Listed here are 9 crystals that contain copper with their formation energy, volume per atom, density and density of states near the Fermi level. The values were calculated with rev-vdW-DF2, using Quantum ESPRESSO 7.5.

| crystal | formation energy (eV/atom) | volume per atom (Å³) | density (g/cm³) | DOS within 0.2 eV of the Fermi level (states/eV per atom) |
|---|---|---|---|---|
| CuSnS2 (P4mm) | −0.28 | 20.20 | 5.062 | 0.35 |
| Al2CuGeS5 (P3m1) | −0.75 | 17.58 | 3.679 | 0.36 |
| In2CuAg (P4mm) | 0.09 | 19.70 | 8.452 | 0.37 |
| InCuBi (I4mm) | 0.17 | 22.76 | 9.421 | 0.42 |
| InCuSn (I4mm) | 0.11 | 20.88 | 7.875 | 0.45 |
| Al2CuPbS5 (P3m1) | −0.75 | 18.77 | 4.768 | 0.49 |
| Cu2SnPbTe5 (P3m1) | −0.08 | 27.48 | 7.325 | 0.58 |
| CuBr2 (C2/m) | −0.51 | 24.68 | 5.010 | 0.67 |
| Cu2SnPbS5 (P3m1) | −0.28 | 19.47 | 5.812 | 0.70 |

- As a rule, though not without exceptions, the crystals whose formation energy is higher also have the higher density.
- Compared with In2CuAg, InCuSn has the higher formation energy (0.11 eV/atom against 0.09 eV/atom) and yet the lower density (7.875 g/cm³ against 8.452 g/cm³).
- A mean formation energy of 0.12 eV/atom is found for the 3 crystals that contain indium, and one of −0.44 eV/atom for the remainder.